## Table: lattice parameter a and shear modulus of crystals with the antifluorite structure

We ran PBEsol calculations in the unnamed plane-wave code for 12 crystals with the antifluorite structure. The table gives the resulting lattice parameter a and shear modulus for each of them.

<table>
<tr><th>crystal</th><th>a (Å)</th><th>shear modulus (GPa)</th></tr>
<tr><td>Zn2Si</td><td>5.82</td><td>24.3</td></tr>
<tr><td>Ga2Pt</td><td>5.92</td><td>22.8</td></tr>
<tr><td>In2Ir</td><td>6.32</td><td>34.9</td></tr>
<tr><td>In2Rh</td><td>6.29</td><td>31.5</td></tr>
<tr><td>Ga2Au</td><td>6.09</td><td>18.7</td></tr>
<tr><td>Cd2Ge</td><td>6.48</td><td>11.1</td></tr>
<tr><td>Zn2Ge</td><td>5.94</td><td>15.0</td></tr>
<tr><td>Ir2Sb</td><td>6.00</td><td>68.7</td></tr>
<tr><td>Be2C</td><td>4.31</td><td>236.9</td></tr>
<tr><td>In2Cd</td><td>6.82</td><td>6.2</td></tr>
<tr><td>Cd2Si</td><td>6.36</td><td>17.5</td></tr>
<tr><td>Al2Co</td><td>5.60</td><td>52.6</td></tr>
</table>

On the whole, a larger lattice parameter a tends to come with a lower shear modulus. In2Ir and Zn2Ge go against this tendency. With a lattice parameter a of 6.32 Å, In2Ir is above Zn2Ge (5.94 Å), while the shear modulus of In2Ir, 34.9 GPa, is higher than that of Zn2Ge, 15.0 GPa. Be2C has the highest shear modulus of all entries (236.9 GPa), while In2Cd has the lowest (6.2 GPa).